**Calculated Fermi velocity and density of states near the Fermi level of crystals with the half-Heusler structure**

The table below lists the calculated Fermi velocity and density of states near the Fermi level of 9 crystals with the half-Heusler structure. All values were obtained with r2SCAN+rVV10 in VASP. The geometries were taken from an earlier relaxation with PBE.

| crystal | mean Fermi velocity (×10⁵ m/s) | DOS within 0.2 eV of the Fermi level (states/eV per atom) |
|---|---|---|
| MnPdSb | 8.52 | 0.3 |
| MnPtSb | 8.08 | 0.3 |
| MnNiSb | 7.62 | 0.3 |
| MnCuSb | 6.43 | 0.3 |
| HfVSi | 3.14 | 0.4 |
| TaCoSb | 3.10 | 1.0 |
| HfMoSi | 2.48 | 0.8 |
| HfCoSi | 2.35 | 0.9 |
| HfTiSi | 1.69 | 2.3 |

If the table is split into the 4 crystals that contain manganese and the remainder, the mean density of states near the Fermi level is 0.3 states/eV per atom in the first group and 1.1 states/eV per atom in the second. There is a general tendency for the Fermi velocity to be lower in crystals whose density of states near the Fermi level is higher. Against this trend, TaCoSb has a higher density of states near the Fermi level than HfMoSi (1.0 states/eV per atom versus 0.8 states/eV per atom), and still the Fermi velocity of TaCoSb is higher: 3.10 ×10⁵ m/s against 2.48 ×10⁵ m/s.